**Calculated electron affinity and minimum direct gap for films with (11-20) faces**

Each row below is one of 9 films with (11-20) faces, with its electron affinity and minimum direct gap as calculated by the unnamed code using r2SCAN+D3(BJ)-ATM. The structures used here were relaxed beforehand with PBE.

| crystal | crystal structure | film | electron affinity (eV) | minimum direct gap (eV) |
|---|---|---|---|---|
| MgZn3Se2S2(11-20) | P3m1 | 8.0 Å | 3.42 | 2.84 |
| AlInAs2(11-20) | R3m | 4.2 Å | 3.57 | 2.16 |
| Ge3Sn(11-20) | R3m | 6.4 Å, H-capped | 3.63 | 1.45 |
| AlIn4Sb3N2(11-20) | R3m | 4.1 Å | 3.86 | 1.35 |
| Al2Ga3AsP4(11-20) | R3m | 7.9 Å | 4.14 | 1.88 |
| Zn2Hg3Te3Se2(11-20) | R3m | 8.9 Å | 4.29 | 1.17 |
| CsKPtBr3Cl3(11-20) | R3m | 3.7 Å | 4.53 | 2.31 |
| ZnHg2SeS2(11-20) | P3m1 | 8.3 Å | 4.64 | 1.26 |
| Ga5As4P(11-20) | R3m | 6.0 Å | 4.73 | 0.88 |

There is a general trend in the table for the electron affinity to be smaller where the minimum direct gap is larger. An example that goes the other way: the minimum direct gap of CsKPtBr3Cl3(11-20) (2.31 eV) is larger than that of Ge3Sn(11-20) (1.45 eV), and still CsKPtBr3Cl3(11-20) has a larger electron affinity, 4.53 eV compared with 3.63 eV. Of all entries, MgZn3Se2S2(11-20) has the smallest electron affinity and Ga5As4P(11-20) the largest, at 3.42 eV and 4.73 eV respectively.